The following table gathers calculated density, effective electron mass and effective hole mass for 9 crystals of space group I4/m. The calculations were performed in the unnamed code at the PBE level.

| crystal | density (g/cm³) | electron mass (mₑ) | hole mass (mₑ) |
|---|---|---|---|
| B2Te5 | 5.6 | 0.36 | 0.35 |
| Ca2TaSbO6 | 5.7 | 0.57 | 0.39 |
| PbZrO3 | 6.4 | 0.43 | 1.15 |
| Sr2TaSbO6 | 6.5 | 0.52 | 0.38 |
| Ca2TaBiO6 | 6.5 | 0.66 | 0.49 |
| PbTiO3 | 6.6 | 1.11 | 1.23 |
| TaSn2SbO6 | 7.2 | 0.37 | 0.39 |
| MgCd2WO6 | 7.4 | 0.32 | 3.65 |
| HfPbO3 | 8.1 | 0.41 | 1.25 |

In most cases, the crystal with the larger effective hole mass of a given pair is also the one with the higher density. The tendency does not hold for PbZrO3 and TaSn2SbO6. Although the effective hole mass of PbZrO3 is larger (1.15 mₑ as against 0.39 mₑ), its density of 6.4 g/cm³ is lower than the 7.2 g/cm³ of TaSn2SbO6. The density ranges from 5.6 g/cm³ for B2Te5 to 8.1 g/cm³ for HfPbO3. Consider PbTiO3 and HfPbO3. Their effective hole masses are nearly equal, 1.23 mₑ against 1.25 mₑ, whereas their densities, 6.6 g/cm³ against 8.1 g/cm³, are not.